FLEUR was used with LDA (VWN) to calculate density of states near the Fermi level and Fermi velocity. The calculations cover 9 crystals that contain selenium. The table below gives the results. The crystal structures were relaxed beforehand with rev-vdW-DF2. The mean atomic mass is not a calculated result. It follows directly from the chemical formula.

| crystal | structure | DOS within 0.2 eV of the Fermi level (states/eV per atom) | mean atomic mass (u) | mean Fermi velocity (×10⁵ m/s) |
|---|---|---|---|---|
| PtTeSe | P3m1 | 0.35 | 134 | 5.24 |
| SnTeSe | P3m1 | 0.56 | 108 | 7.37 |
| ZrTeSe | P3m1 | 0.24 | 99 | 3.98 |
| CdSnSe2 | P4mm | 0.23 | 97 | 4.44 |
| Mn2TeSe | P4mm | 0.70 | 79 | 2.57 |
| Cr2TeSe | P4mm | 1.01 | 78 | 1.99 |
| GeSe | NiAs type | 0.15 | 76 | 6.01 |
| CrSe2 | CdI2 type | 0.62 | 70 | 3.40 |
| TiSe2 | CdI2 type | 0.32 | 69 | 3.93 |

The data show an inverse tendency. A higher Fermi velocity generally comes with a lower density of states near the Fermi level. Compare SnTeSe with ZrTeSe. The Fermi velocity is 7.37 ×10⁵ m/s for SnTeSe and 3.98 ×10⁵ m/s for ZrTeSe, so it is higher for SnTeSe. The density of states near the Fermi level is 0.56 states/eV per atom for SnTeSe and 0.24 states/eV per atom for ZrTeSe, which is higher for SnTeSe.